Using r2SCAN+D3(BJ)-ATM in the unnamed code, we obtained the maximum gap near the Fermi level and outward shift of the neighbours of 11 point defects in crystals that contain copper. The table shows them.

```
crystal,crystal structure,defect,max. gap near the Fermi level (eV),mean outward shift of neighbours (Å)
In2CuAgS4,P-4m2,"In-on-Cu antisite, cell of 32 atoms",0.284,0.266
Ba2CuO2F,R-3m,"Ba vacancy, cell of 41 atoms",2.623,0.263
ScGaCu2O4,P-3m1,"Sc-on-Cu antisite, cell of 32 atoms",1.208,0.123
CuIrGeS4,Imma,"S-on-Ir antisite, cell of 28 atoms",0.235,0.113
CuGeF6,P-1,"Cu-on-Ge antisite, cell of 32 atoms",2.543,0.113
GaInCu2O4,Pmma,"Cu vacancy (site 2 of 2), cell of 31 atoms",0.959,0.059
GaCuO2,R-3m,"Cu vacancy, cell of 27 atoms",1.768,0.026
CuBiS2,Pnma,"Bi vacancy, cell of 31 atoms",0.493,-0.059
GaCuSiSe4,I-4,"Cu vacancy, cell of 34 atoms",2.198,-0.132
CuAgBr2,P-4m2,"Ag vacancy, cell of 31 atoms",1.119,-0.182
CsCuC2,P4_2/mmc,"C vacancy, cell of 31 atoms",1.457,-0.599
```

The Ba vacancy in Ba2CuO2F has the largest maximum gap near the Fermi level, 2.623 eV. The S-on-Ir antisite in CuIrGeS4 has the smallest maximum gap near the Fermi level, 0.235 eV. No clear trend connects the maximum gap near the Fermi level with the outward shift of the neighbours in this set.